# Worked example on crystals of two elements: formation energy, mean nearest-neighbour distance and minimum direct gap

In the table, 20 crystals of two elements appear with their formation energy, mean nearest-neighbour distance and minimum direct gap. Each value was calculated with PBE+D3(BJ) in GPAW.

| crystal | formation energy (eV/atom) | mean nearest-neighbour distance (Å) | minimum direct gap (eV) |
|---|---|---|---|
| GaSe (P-6m2) | -0.57 | 2.47 | 0.8 |
| HfO2 (CdI2 type) | -3.26 | 2.11 | 4.9 |
| CuI (zinc blende) | -0.29 | 2.60 | 1.2 |
| InS (R3m) | -0.61 | 2.53 | 0.8 |
| CuCl (zinc blende) | -0.40 | 2.32 | 0.6 |
| CrO3 (Ama2) | -1.61 | 1.62 | 2.0 |
| Se5S (C2) | 0.00 | 2.36 | 0.7 |
| WSe3 (P4/ncc) | -0.02 | 2.35 | 0.4 |
| HfS2 (CdI2 type) | -1.70 | 2.54 | 1.8 |
| NiO2 (I4/m) | -0.63 | 1.86 | 0.6 |
| GeS2 (P4_2/nmc) | -0.41 | 2.25 | 1.2 |
| GeO2 (P4_2/nmc) | -1.50 | 1.80 | 2.2 |
| HfCl4 (P2/c) | -1.96 | 2.38 | 3.9 |
| GaN (NiAs type) | -0.01 | 2.15 | 1.5 |
| WS3 (P4/ncc) | -0.42 | 2.20 | 0.9 |
| CuBr (P4/nmm) | -0.32 | 2.52 | 0.9 |
| WSe2 (P6_3/mmc) | -0.56 | 2.53 | 1.6 |
| ZnO (P4_2/mnm) | -1.40 | 1.95 | 0.8 |
| HfCl4 (C2/c) | -1.96 | 2.39 | 3.8 |
| PbO (Pmn2_1) | -1.10 | 2.24 | 1.8 |

The formation energy was highest for Se5S and lowest for HfO2, with values of 0.00 eV/atom and -3.26 eV/atom. On the whole, the minimum direct gap was smaller where the formation energy was higher. This did not hold for GaN and NiO2. Although the formation energy was higher for GaN (-0.01 eV/atom) than for NiO2 (-0.63 eV/atom), the minimum direct gap of GaN (1.5 eV) was larger than that of NiO2 (0.6 eV). The 4 crystals that contain hafnium had a mean formation energy of -2.22 eV/atom, against -0.62 eV/atom for the rest.